# Films with (11-20) faces: ionisation energy and band gap

This entry collects 8 films with (11-20) faces. For each one I list the ionisation energy and band gap, calculated in the unnamed code at the HSE06 level. All geometries come from an earlier relaxation with LDA.

| crystal | crystal structure | film | ionisation energy (eV) | band gap (eV) |
|---|---|---|---|---|
| Si2Ge3Sn(11-20) | P3m1 | 6.0 Å, H-capped | 5.051 | 2.08 |
| GaSb(11-20) | – | 8 Å, Sb at the surface | 5.105 | 1.45 |
| Ga2SbAs(11-20) | – | 8 Å, As at the surface | 5.388 | 1.76 |
| MgSnN2(11-20) | R3m | 10.1 Å | 5.506 | 1.19 |
| Ga2SbP(11-20) | – | 8 Å, P at the surface | 5.611 | 1.93 |
| Zn2AsBr(11-20) | R3m | 6.1 Å | 5.778 | 2.32 |
| In2S3(11-20) | R-3 | 6.5 Å | 6.973 | 2.75 |
| ScInO3(11-20) | R-3 | 10.7 Å | 7.502 | 3.91 |

Where the band gap is larger, the ionisation energy is usually higher too. The rule is not strict. One exception is Si2Ge3Sn(11-20): its band gap is larger than that of MgSnN2(11-20) (2.08 eV against 1.19 eV), yet its ionisation energy is lower (5.051 eV against 5.506 eV).